Using SIESTA 5.4.2 with PBE, the band gaps were calculated for 11 crystals that contain oxygen, and the table below presents them side by side. It should be kept in mind that the geometries come from a prior relaxation with r2SCAN. The column for mean atomic mass stands apart from the rest, because it is determined by the formula rather than obtained from the calculations.

| crystal | structure | band gap (eV) | mean atomic mass (u) |
|---|---|---|---|
| ScAsO4 | I-4 | 4.8 | 30.65 |
| Na2ScPCO7 | P2_1/m | 4.4 | 20.49 |
| Sc2O3 | Pna2_1 | 4.2 | 27.58 |
| LaGaO3 | R-3c | 3.6 | 51.33 |
| La2YAl3O9 | P4/mmm | 3.2 | 39.44 |
| YNbO4 | Cmmm | 2.2 | 40.97 |
| HfTi3O8 | Pmmm | 1.8 | 37.51 |
| Na2CoSnO4 | C2/m | 0.2 | 35.95 |
| CuBi2O6 | P4_2/mnm | 0.0 | 64.17 |
| HfNb3O8 | Immm | 0.0 | 48.77 |
| Mg4Hg3O7 | R-3m | 0.0 | 57.93 |

If we separate out the 3 crystals that contain scandium, their mean band gap is 4.5 eV, while the others average 1.4 eV. On the whole, the band gap and the mean atomic mass move in opposite directions: where the band gap is larger, the mean atomic mass is mostly lower, with some exceptions. LaGaO3 and Na2CoSnO4 run against this tendency. LaGaO3 has the larger band gap (3.6 eV against 0.2 eV), while its mean atomic mass of 51.33 u is higher than the 35.95 u of Na2CoSnO4.

Calculations with PBE usually underestimate band gaps, so the values here are likely smaller than measured ones.